Below are the formation energy and density of 16 crystals that contain lithium. They were calculated with VASP, using LDA. Densities calculated with LDA are usually slightly too high because the volumes are usually slightly smaller than measured.

```
crystal              formation energy (eV/atom)  density (g/cm³)
Li2AgSb (Heusler)                         -0.44              6.3
Li2SiGeO5 (Cc)                            -2.56              3.1
LiLaSb2O7 (I-4m2)                         -2.27              5.7
LiHf2BiO6 (R3)                            -3.06              8.9
LiGa2Pd (Heusler)                         -0.57              7.7
Li2TaVO6 (R3)                             -2.84              5.9
NaLi5Cl6 (C2/m)                           -2.01              2.3
Li6MgCl8 (Fm-3m)                          -2.04              2.3
Li3Sb (Cu3Au type)                        -0.50              3.5
Li2CuO2 (C2/c)                            -1.50              3.8
Li3AlMo2O6 (C2/m)                         -2.57              5.5
LiIn2AgPt4 (P4/mmm)                       -0.47             15.1
Na5LiS6 (Amm2)                            -0.95              2.2
LiBiO3 (R-3c)                             -1.54              7.5
K2LiBiCl6 (P4/mmm)                        -1.64              3.0
Li2NbOsSe6 (R3)                           -0.52              6.7
```

LiIn2AgPt4 had the highest density in the table (15.1 g/cm³), and Na5LiS6 had the lowest density (2.2 g/cm³). The formation energy showed no clear dependence on density across the table.